### Elastic constant C11, minimum optical phonon frequency and maximum zone-centre phonon frequency without LO shift across crystals of space group I-4

This table gathers the elastic constant C11, minimum optical phonon frequency and maximum zone-centre phonon frequency without LO shift of 15 crystals of space group I-4, all computed at the MACE-MPA-0 level with MACE.

```
crystal     C11 (GPa)  min. optical phonon at Γ (cm⁻¹)  max. phonon at Γ, no LO shift (cm⁻¹)
ZnCdSn2Sb4       50.8                            33.01                                171.81
MgHgSn2As4       59.6                            19.60                                274.82
Al5SbP4         134.4                           115.30                                404.86
BeSeO4           78.1                           167.99                                844.80
Mg4BeSe5         78.3                            88.09                                438.62
HfZnCu2Se4       74.6                            44.43                                223.11
ScAl2InN4       211.6                           172.57                                659.42
ScHf2TaO8       372.7                            63.98                                788.31
In5SbP4          89.4                            62.76                                315.40
MgAg2SiSe4       62.7                            18.59                                364.18
MgAg2SiO4        79.4                            21.73                                823.06
ZrNbSi2O8       397.1                           175.49                                798.10
BAsO4           104.3                           183.53                                913.86
Ga5SbP4         122.5                            88.30                                350.51
MgZnSi2Sb4       60.2                            45.60                                304.31
```

Among these crystals, ZrNbSi2O8 has the highest elastic constant C11, at 397.1 GPa, and ZnCdSn2Sb4 the lowest, at 50.8 GPa. Broadly speaking, minimum optical phonon frequency and elastic constant C11 increase together in this table. The tendency does not hold everywhere. For BeSeO4, the minimum optical phonon frequency is 167.99 cm⁻¹, above the 63.98 cm⁻¹ of ScHf2TaO8, but the elastic constant C11 of BeSeO4, 78.1 GPa, is lower than that of ScHf2TaO8, 372.7 GPa. These calculations do not reveal whether each crystal can be made in practice. Some of the structures considered here are purely hypothetical.